A table of density of states near the Fermi level, formation energy and density for crystals that contain cadmium

Using PBEsol as implemented in VASP, we computed the density of states near the Fermi level, formation energy and density of 7 crystals that contain cadmium, and the table shows them side by side.

```
crystal   structure  DOS within 0.2 eV of the Fermi level (states/eV per atom)  formation energy (eV/atom)  density (g/cm³)
CdSiBi2       P-4m2                                                      0.487                       0.270             8.58
BaCdSi2        Amm2                                                      0.442                      -0.115             4.98
In8CdPt        C222                                                      0.441                      -0.095             8.29
Cd2Rh        P4/mmm                                                      0.358                      -0.096             8.90
GaCdAgPt      F-43m                                                      0.334                      -0.124            12.25
Li3MgCd4      P-4m2                                                      0.273                      -0.247             5.56
Cd2BiBr        P3m1                                                      0.193                      -0.172             6.07
```

In most rows, density of states near the Fermi level and formation energy move together: a higher density of states near the Fermi level usually comes with a higher formation energy. One pair that goes against it is BaCdSi2 and In8CdPt. Although BaCdSi2 has the higher density of states near the Fermi level, 0.442 states/eV per atom compared with 0.441 states/eV per atom, its formation energy of -0.115 eV/atom is lower than the -0.095 eV/atom of In8CdPt.